## Mean nearest-neighbour distance and ionisation energy of single layers

The mean nearest-neighbour distance and ionisation energy in this table come from PBEsol calculations in ABINIT 10.8.3 and cover 10 single layers.

| crystal | mean nearest-neighbour distance (Å) | ionisation energy (eV) |
|---|---|---|
| WTe2 | 2.72 | 4.71 |
| InI | 3.17 | 4.72 |
| PtTe2 | 2.68 | 4.77 |
| WTeSe | 2.59 | 4.83 |
| InBr | 2.97 | 4.96 |
| InCl | 2.81 | 5.20 |
| Al4P3N | 2.03 | 5.30 |
| AlP | 2.26 | 5.41 |
| InSe | 2.64 | 6.00 |
| MoO3 | 1.76 | 8.49 |

As a rule, the larger the mean nearest-neighbour distance, the lower the ionisation energy, although the trend is not strict. One case against the trend: for InBr the mean nearest-neighbour distance is 2.97 Å and the ionisation energy is 4.96 eV, for WTe2 the mean nearest-neighbour distance is 2.72 Å and the ionisation energy is 4.71 eV. The larger mean nearest-neighbour distance here comes with the higher ionisation energy. Of all entries, MoO3 has the highest ionisation energy, at 8.49 eV, and WTe2 has the lowest, at 4.71 eV.